### Maximum shift of a host atom, gap between filled and empty levels, defect formation energy and outward shift of the neighbours of point defects in crystals that contain scandium

PBE calculations in VASP gave the maximum shift of a host atom, gap between filled and empty levels, defect formation energy and outward shift of the neighbours listed here for 13 point defects in crystals that contain scandium.

```
crystal    crystal structure                                                    defect  max. shift of a host atom (Å)  gap between filled and empty levels (eV)  defect formation energy (eV)  mean outward shift of neighbours (Å)
ScAl3N4                 Pmm2                              Sc vacancy, cell of 31 atoms                          0.198                                     0.447                           8.5                                  0.15
Sc2InN3                 C2/m                Sc vacancy (site 2 of 3), cell of 23 atoms                          0.150                                     0.000                           8.9                                  0.15
YSc2GaN4                 R3m                               Y vacancy, cell of 31 atoms                          0.139                                     0.000                           7.4                                  0.12
Sc3AlN4                 C2/m                Sc vacancy (site 1 of 2), cell of 31 atoms                          0.134                                     0.000                           8.9                                  0.12
ScInN2                  P3m1                 N vacancy (site 4 of 6), cell of 35 atoms                          0.109                                     0.000                           3.8                                  0.10
Sc4Te3Se3                  –  Te-on-Se antisite (6-fold site), sheet, cell of 20 atoms                          0.135                                     0.641                           0.8                                  0.09
YSc2N3                  P2/m                 N vacancy (site 2 of 4), cell of 23 atoms                          0.121                                     0.000                           3.1                                  0.08
Sc3AlInN5                 Cm                 N vacancy (site 3 of 5), cell of 29 atoms                          0.292                                     0.000                           2.7                                  0.07
YSc2InN4                P2/m         In-on-Sc antisite (site 1 of 2), cell of 32 atoms                          0.082                                     0.901                           4.5                                  0.06
ScAlGaN3                Imm2                       Ga-on-Al antisite, cell of 30 atoms                          0.071                                     1.700                           2.3                                  0.05
ScAl2InN4                R3m                       In-on-Sc antisite, cell of 32 atoms                          0.059                                     1.789                           4.7                                  0.05
Sc2AlGaN4             P4/mmm                       Al-on-Sc antisite, cell of 32 atoms                          0.144                                     0.224                           1.2                                 -0.08
Sc2AlInO6                 R3                       Al-on-In antisite, cell of 40 atoms                          0.269                                     3.696                          -3.2                                 -0.19
```

Crystals with a larger outward shift of the neighbours mostly have a smaller gap between filled and empty levels. The Sc vacancy in ScAl3N4 goes against this: its outward shift of the neighbours is larger than that of the N vacancy in YSc2N3 (0.15 Å against 0.08 Å), yet its gap between filled and empty levels is larger (0.447 eV against 0.000 eV).